Table of crystals that contain silicon with band gaps

For 16 crystals that contain silicon I ran r2SCANh calculations in VASP 6.6.1. The table gives the resulting band gaps. Structural relaxation was done separately, with r2SCAN. The mean atomic mass is not computed. I derived it from the formula.

| crystal | band gap (eV) | mean atomic mass (u) |
|---|---|---|
| Ca6SiSnO2 (P4/mmm) | 0.6 | 41.93 |
| SiGe5 (P-3m1) | 0.7 | 65.21 |
| SiGe7 (Pmn2_1) | 0.7 | 67.06 |
| CrSi2 (P6_222) | 1.2 | 36.06 |
| SiGe (zinc blende) | 1.2 | 50.36 |
| Ag2SiTe3 (Cmc2_1) | 1.3 | 104.44 |
| CaSiAsP (I2_12_12_1) | 1.9 | 43.51 |
| CdSiAsP (I2_12_12_1) | 2.0 | 61.60 |
| ZnInSiN3 (Cc) | 2.7 | 41.72 |
| ZrSiO4 (R-3m) | 2.7 | 30.55 |
| HfTiSi2O8 (Pmmm) | 2.9 | 34.21 |
| YZnSiN3 (Cc) | 3.3 | 37.40 |
| Si3N4 (P6_3/m) | 5.8 | 20.04 |
| La2Si2O7 (C2/m) | 6.0 | 40.54 |
| LaYSi2O7 (C2) | 6.2 | 36.00 |
| Y2Si2O7 (C2/m) | 6.3 | 31.45 |

Where the mean atomic mass is higher, the band gap is mostly smaller. Ag2SiTe3 and Ca6SiSnO2 go against this. Ag2SiTe3 has the higher mean atomic mass (104.44 u against 41.93 u), yet its band gap is larger: 1.3 eV against 0.6 eV. Crystals that contain yttrium (3 of them) show a mean band gap of 5.3 eV. The others show 2.3 eV.